The table collects PBE results from GPAW 26.7.0 for the band gap, mean nearest-neighbour distance and formation energy of 17 crystals that contain barium. Only the mean atomic mass derives from the formula itself, not from the calculations.

| crystal | structure | band gap (eV) | mean nearest-neighbour distance (Å) | mean atomic mass (u) | formation energy (eV/atom) |
|---|---|---|---|---|---|
| Ba3SrBiSb | Imm2 | 0.00 | 3.58 | 138.39 | -0.8346 |
| CsBa2Br5 | I4/mcm | 4.34 | 3.33 | 100.89 | -2.2177 |
| Ba3SiSe | P3m1 | 0.41 | 3.29 | 103.81 | -0.7647 |
| BaCd2Sb2 | P-3m1 | 0.00 | 3.05 | 121.13 | -0.5535 |
| Ba3Zn2As4 | C2/m | 0.00 | 2.82 | 93.60 | -0.8593 |
| BaSrZr2S6 | P-6m2 | 0.00 | 2.73 | 59.98 | -1.7313 |
| BaF2 | fluorite | 6.64 | 2.71 | 58.44 | -3.8587 |
| Ba2CuTeO2 | P4/mmm | 0.00 | 2.56 | 82.97 | -1.6616 |
| BaZrSnPbO6 | F-43m | 3.09 | 2.25 | 65.05 | -2.3353 |
| BaSrHf2O6 | Cmmm | 3.58 | 2.24 | 67.79 | -3.3015 |
| BaSn2PbO6 | Pmm2 | 0.66 | 2.20 | 67.79 | -1.7581 |
| Ba3ZrTi2O9 | Pmm2 | 2.12 | 2.13 | 49.53 | -3.1335 |
| Ba3Nb2O8 | R-3m | 4.56 | 2.03 | 55.83 | -2.9224 |
| Ba3W2O8 | R-3m | 0.00 | 2.03 | 69.82 | -2.3952 |
| BaTi2PbO6 | Amm2 | 2.50 | 2.02 | 53.63 | -2.6710 |
| BaMgTi2O6 | Pmm2 | 2.59 | 1.97 | 35.34 | -2.9044 |
| BaB2C6 | Amm2 | 0.41 | 1.63 | 25.67 | -0.2446 |

With 3.58 Å, Ba3SrBiSb tops the table in mean nearest-neighbour distance, and BaB2C6 comes last with 1.63 Å. In most cases, the crystal with the larger mean nearest-neighbour distance also has the higher mean atomic mass.

BaF2 departs from this trend: its mean nearest-neighbour distance is larger than that of Ba3W2O8 (2.71 Å against 2.03 Å), yet its mean atomic mass is lower (58.44 u against 69.82 u). BaSrZr2S6 also departs from the trend. It has the larger mean nearest-neighbour distance (2.73 Å against 2.24 Å for BaSrHf2O6), yet its mean atomic mass is lower (59.98 u against 67.79 u).